## Table of maximum zone-centre phonon frequency without LO shift, mean nearest-neighbour distance and density of states near the Fermi level for crystals that contain zirconium

This page collects maximum zone-centre phonon frequency without LO shift, mean nearest-neighbour distance and density of states near the Fermi level for 12 crystals that contain zirconium. All values come from PBEsol calculations in the unnamed code.

| crystal | max. phonon at Γ, no LO shift (cm⁻¹) | mean nearest-neighbour distance (Å) | DOS within 0.2 eV of the Fermi level (states/eV per atom) |
|---|---|---|---|
| Zr2Rh (I4/mcm) | 207 | 2.7765 | 1.363 |
| ZrCu2 (Cmcm) | 209 | 2.5802 | 0.981 |
| ZrHf3 (Pmm2) | 166 | 3.1045 | 0.832 |
| Zr2Nb4C3 (P-3m1) | 617 | 2.2042 | 0.827 |
| ZrHfMo2N4 (P4/mmm) | 590 | 2.1932 | 0.637 |
| Zr3Ti3SiGe2 (P-62m) | 437 | 2.6621 | 0.618 |
| ZrV3C4 (Pm-3m) | 804 | 2.1388 | 0.543 |
| Zr2AlSi2 (Immm) | 441 | 2.5657 | 0.436 |
| ZrVC2 (R-3m) | 692 | 2.1621 | 0.433 |
| Zr2NbSi2 (P4/mbm) | 441 | 2.5779 | 0.414 |
| ZrHfCO (R3m) | 658 | 2.2602 | 0.279 |
| Sr2ZrNbO6 (P4/mmm) | 722 | 2.1921 | 0.213 |

In most cases, a higher maximum zone-centre phonon frequency without LO shift goes together with a lower density of states near the Fermi level. Compare ZrV3C4 with Zr2NbSi2: ZrV3C4 has the higher maximum zone-centre phonon frequency without LO shift, 804 cm⁻¹ against 441 cm⁻¹, while its density of states near the Fermi level of 0.543 states/eV per atom is higher than the 0.414 states/eV per atom of Zr2NbSi2. We see the same break for Zr2Nb4C3 compared with Zr2AlSi2. The maximum zone-centre phonon frequency without LO shift of Zr2Nb4C3 is higher, at 617 cm⁻¹ against 441 cm⁻¹ for Zr2AlSi2, while its density of states near the Fermi level is higher, at 0.827 states/eV per atom against 0.436 states/eV per atom. Zr2Rh shows the highest density of states near the Fermi level in the table, at 1.363 states/eV per atom, while Sr2ZrNbO6 has the lowest, at 0.213 states/eV per atom.